Table of density and volume per atom for crystals of space group P-6m2

Below are 8 crystals of space group P-6m2 with their density and volume per atom. The values come from calculations with PBE, run in VASP 6.6.1. The mean atomic mass is fixed by the formula. It is not an output of the calculations.

```
crystal,density (g/cm³),mean atomic mass (u),volume per atom (Å³)
Sc2AlSb3,5.2,80,25.505
Pt2SnBi,13.4,179,22.279
TaNb2P3,8.0,77,15.985
AlSi3,3.1,28,14.921
Al3Cu3Rh2,6.8,60,14.624
Sc3GaN4,4.1,33,13.072
Al2CO,3.2,20,10.688
W2Mo5N7,10.9,68,10.259
```

The density is highest for Pt2SnBi (13.4 g/cm³) and lowest for AlSi3 (3.1 g/cm³). A higher density goes with a higher mean atomic mass in most cases here. This does not hold for W2Mo5N7 and Sc2AlSb3. W2Mo5N7 has the higher density of the two, 10.9 g/cm³ against 5.2 g/cm³. Its mean atomic mass of 68 u is lower than the 80 u of Sc2AlSb3. The lower density of Sc2AlSb3 comes from the room its atoms take. Its volume per atom is 25.505 Å³, against 10.259 Å³ for W2Mo5N7. This outweighs the heavier atoms of Sc2AlSb3. Density is mean atomic mass divided by volume per atom. The mean density is 4.6 g/cm³ for the 4 crystals that contain aluminium and 9.1 g/cm³ for the rest.